The surface energy and mean nearest-neighbour distance of 7 films with (001) faces that contain arsenic are listed in the table below. All values were calculated with SevenNet-0 in SevenNet.

| crystal | crystal structure | film | surface energy (J/m²) | mean nearest-neighbour distance (Å) |
|---|---|---|---|---|
| LuNi4As2(001) | P4_2/mnm | 7.4 Å | 1.368 | 2.419 |
| IrAs2(001) | P2_1/c | 8.5 Å | 0.930 | 2.432 |
| MnGaFeAs(001) | P2_1 | 14.0 Å | 0.887 | 2.396 |
| FeAs4(001) | C2/c | 14.8 Å | 0.715 | 2.300 |
| Al2GaAs3(001) | Immm | 16.8 Å | 0.404 | 2.577 |
| Mg2CuAgAs2(001) | P-4m2 | 19.9 Å | 0.346 | 2.727 |
| SnAs(001) | rock salt | 11.4 Å | 0.178 | 2.776 |

The mean nearest-neighbour distance is largest for SnAs(001) (2.776 Å) and smallest for FeAs4(001) (2.300 Å). In most cases, the surface energy is lower where the mean nearest-neighbour distance is larger. Counter to the trend, LuNi4As2(001) shows a surface energy of 1.368 J/m², which is higher than the 0.715 J/m² found for FeAs4(001), even though LuNi4As2(001) has the larger mean nearest-neighbour distance (2.419 Å against 2.300 Å).